Below are 18 films with (110) faces with their surface energy and mean nearest-neighbour distance, all computed at the MACE-MPA-0 level using MACE 0.3.16.

| crystal | crystal structure | film | surface energy (J/m²) | mean nearest-neighbour distance (Å) |
|---|---|---|---|---|
| SiO2(110) | rutile | 11.9 Å | 0.959 | 1.75 |
| VNiSi(110) | half-Heusler | 3.8 Å | 1.819 | 2.28 |
| SnSe(110) | rock salt | 8.4 Å | 0.154 | 2.80 |
| ZnS(110) | zinc blende | 5.7 Å | 0.479 | 2.31 |
| RuSi(110) | CsCl type | 8.3 Å | 1.728 | 2.50 |
| FeNi(110) | P4/mmm | 14.0 Å | 2.593 | 2.49 |
| AlPd(110) | P2_13 | 3.4 Å | 1.475 | 2.48 |
| HfTiSi2Ge2(110) | F222 | 8.6 Å | 1.817 | 2.58 |
| Mg3ZnS4(110) | P4/mmm | 10.2 Å | 0.344 | 2.51 |
| NbAl3Pt2(110) | Pmc2_1 | 7.4 Å | 1.513 | 2.51 |
| VCoSi(110) | half-Heusler | 11.5 Å | 2.062 | 2.31 |
| CsI(110) | rock salt | 13.9 Å | 0.182 | 3.85 |
| NbW2Si6(110) | C2/m | 8.6 Å | 2.231 | 2.52 |
| SnS(110) | Pnma | 9.5 Å | 0.364 | 2.56 |
| Mg2P2O7(110) | C2/m | 5.0 Å | 0.598 | 1.64 |
| MnNi2Sn(110) | Heusler | 8.4 Å | 1.279 | 2.55 |
| MoSiGe(110) | I4mm | 11.6 Å | 1.533 | 2.58 |
| WSiGe(110) | I4mm | 11.6 Å | 1.498 | 2.58 |

In this set, the surface energy is highest for FeNi(110) (2.593 J/m²) and lowest for SnSe(110) (0.154 J/m²). Here the surface energy does not follow the mean nearest-neighbour distance in any obvious way. FeNi(110) and AlPd(110) have nearly the same mean nearest-neighbour distance (2.49 Å and 2.48 Å) but clearly different surface energies (2.593 J/m² and 1.475 J/m²).